## Calculated ionisation energy, electron affinity and band gap of films with (010) faces that contain oxygen

For 9 films with (010) faces that contain oxygen, the ionisation energy, electron affinity and band gap given below were obtained from PBE+U calculations carried out in SIESTA. Prior to these calculations, all structures were relaxed with PBEsol.

```
crystal	crystal structure	film	ionisation energy (eV)	electron affinity (eV)	band gap (eV)
TiO2(010)	Pbca	9.2 Å	7.796	4.73	3.068
ZrTiO4(010)	P2_1/m	5.8 Å	7.362	3.12	4.242
Li2FeCoO4(010)	C2/m	4.2 Å	4.450	4.24	0.208
HfTiO4(010)	P2_12_12	5.1 Å	6.569	3.38	3.193
VTlO3(010)	Pbcm	21.9 Å	6.675	3.83	2.849
V2O5(010)	Pmmn	11.5 Å	6.340	4.83	1.514
Ca3MnO4(010)	C2/m	6.6 Å	2.108	0.84	1.264
TiGeO4(010)	Cmmm	9.6 Å	7.282	6.16	1.125
ScIn2Cu3O6(010)	C2/m	9.8 Å	4.489	3.61	0.874
```

Among these crystals, TiO2(010) has the highest ionisation energy (7.796 eV) and Ca3MnO4(010) the lowest ionisation energy (2.108 eV). A higher ionisation energy is, for most entries, accompanied by a larger band gap. One exception concerns TiGeO4(010) and HfTiO4(010). The ionisation energy is higher for TiGeO4(010) (7.282 eV) than for HfTiO4(010) (6.569 eV), whereas the band gap is smaller for TiGeO4(010) (1.125 eV) than for HfTiO4(010) (3.193 eV). For the crystals that contain titanium, 4 in number, the ionisation energy averages 7.252 eV. The others average 4.812 eV. For ZrTiO4(010) and TiGeO4(010), the ionisation energy is almost the same (7.362 eV versus 7.282 eV), whereas the band gap differs clearly (4.242 eV versus 1.125 eV).